Computed lattice parameter a, minimum optical phonon frequency and density of crystals of space group Pa-3 that contain antimony

Listed are 8 crystals of space group Pa-3 that contain antimony with their lattice parameter a, minimum optical phonon frequency and density, all calculated with PBE as implemented in VASP 6.6.1.

| crystal | a (Å) | min. optical phonon at Γ (cm⁻¹) | density (g/cm³) |
|---|---|---|---|
| LiSb2 | 6.6275 | -68.6 | 5.715 |
| BaSb2 | 8.2762 | -27.1 | 4.462 |
| GaSb2 | 6.8790 | 28.1 | 6.392 |
| ZnSb2 | 6.7363 | 31.5 | 6.712 |
| AuSb2 | 6.7812 | 39.5 | 9.383 |
| CoSb2 | 6.2637 | 44.3 | 8.175 |
| PdSb2 | 6.5621 | 59.0 | 8.226 |
| PtSb2 | 6.5463 | 71.7 | 10.384 |

In general, the minimum optical phonon frequency is higher where the density is higher. Compare LiSb2 with BaSb2: the density is 5.715 g/cm³ against 4.462 g/cm³, while the minimum optical phonon frequency is -68.6 cm⁻¹ against -27.1 cm⁻¹, so the minimum optical phonon frequency of LiSb2 is lower despite its higher density. Among these crystals, the highest density belongs to PtSb2 and the lowest density to BaSb2.

With PBE, calculated volumes tend to be slightly too large. The densities are correspondingly slightly too low. Imaginary phonon frequencies appear in this table with a negative sign. A structure with such frequencies is not stable in this form.